Properties of crystals that contain zinc: effective hole mass, band gap and effective electron mass

The table lists the effective hole mass, band gap and effective electron mass of 11 crystals that contain zinc, as calculated with GLLB-SC in GPAW. Before these calculations, the structures were relaxed with PBE. Values of mean atomic mass are taken from the formula and were not calculated.

| crystal | structure | hole mass (mₑ) | band gap (eV) | mean atomic mass (u) | electron mass (mₑ) |
|---|---|---|---|---|---|
| MgZnO2 | R-3m | 1.40 | 4.605 | 30.4 | 0.324 |
| Na2ZnS2 | P2_1/c | 0.88 | 4.522 | 35.1 | 0.332 |
| MgZnSeS | Pmm2 | 0.51 | 3.590 | 50.2 | 0.218 |
| Zn7HgS8 | Pm | 0.56 | 2.590 | 57.2 | 0.190 |
| MgZnTe2 | P-4m2 | 0.34 | 2.528 | 86.2 | 0.160 |
| ZnO | wurtzite | 0.73 | 2.242 | 40.7 | 0.226 |
| ZnSe | wurtzite | 0.29 | 2.164 | 72.2 | 0.116 |
| ZnIn2Se4 | I-42m | 0.33 | 1.763 | 87.3 | 0.144 |
| ZnTe | P6_3mc | 0.22 | 1.757 | 96.5 | 0.093 |
| ZnSnH6 | Imma | 0.47 | 1.093 | 23.8 | 0.286 |
| ZnCdHgTe3 | Imm2 | 0.09 | 0.508 | 126.9 | 0.036 |

The band gap ranges from 0.508 eV for ZnCdHgTe3 to 4.605 eV for MgZnO2. Crystals with a larger band gap mostly have a larger effective hole mass as well. An exception is seen for ZnSe and ZnSnH6: ZnSe has the larger band gap of the two (2.164 eV against 1.093 eV), yet its effective hole mass is smaller (0.29 mₑ against 0.47 mₑ). Among the listed crystals, 3 contain magnesium. Their mean band gap is 3.574 eV, compared with 2.080 eV for the rest.